Using VASP with PBEsol, we computed the lattice parameter c and Drude plasma energy of 7 crystals of space group R3m that contain silver, and the table reports the results.

| crystal | c (Å) | Drude plasma energy (eV) |
|---|---|---|
| Co2NiAg | 25.0799 | 5.997 |
| Al2CuAg2 | 32.6234 | 7.221 |
| Cu2AgPt | 25.8919 | 7.192 |
| CoCu2Ag | 25.4704 | 6.616 |
| NiCu2Ag | 25.1626 | 6.067 |
| Al2NiAg | 25.3348 | 6.127 |
| Al2Cu2Ag | 31.4596 | 7.046 |

Crystals with a higher Drude plasma energy tend to have a larger lattice parameter c as well, although the trend is not strict. Cu2AgPt runs against this trend. Its Drude plasma energy is higher than that of Al2Cu2Ag (7.192 eV against 7.046 eV), yet its lattice parameter c is smaller (25.8919 Å against 31.4596 Å). Averaged over the 3 crystals that contain nickel, the Drude plasma energy is 6.064 eV. For the remaining crystals, the average is 7.019 eV. Of all entries, Al2CuAg2 shows the highest Drude plasma energy and Co2NiAg the lowest, at 7.221 eV and 5.997 eV respectively.